## Table of Poisson's ratio and birefringence, crystals that contain selenium

For 14 crystals that contain selenium, the Poisson's ratio and birefringence were calculated in VASP with PBEsol. The results are tabulated here.

| crystal | structure | Poisson's ratio | birefringence, extraordinary less ordinary index |
|---|---|---|---|
| MgSe | wurtzite | 0.36 | 0.030 |
| LiMg2AlSe4 | I-42m | 0.34 | 0.027 |
| SrMgSe2 | R-3m | 0.26 | 0.026 |
| Li4SeS | P4/mmm | 0.19 | 0.001 |
| MgBe3Se4 | P-43m | 0.29 | 0.000 |
| Cd4SeS3 | P-43m | 0.37 | 0.000 |
| Sr3CaSe4 | Pm-3m | 0.23 | 0.000 |
| K7NaSe4 | P-43m | 0.31 | 0.000 |
| Ba3PbSe4 | Pm-3m | 0.28 | 0.000 |
| CaMg3Se4 | Pm-3m | 0.23 | 0.000 |
| NaLi7Se4 | P-43m | 0.23 | 0.000 |
| CsLiSe | P4/nmm | 0.24 | −0.076 |
| MgHfSe3 | R-3 | 0.31 | −0.118 |
| CsLaSe2 | R-3m | 0.27 | −0.234 |

No clear relation between the birefringence and the Poisson's ratio is seen in this table. The highest Poisson's ratio belongs to Cd4SeS3, at 0.37. The lowest Poisson's ratio belongs to Li4SeS, at 0.19.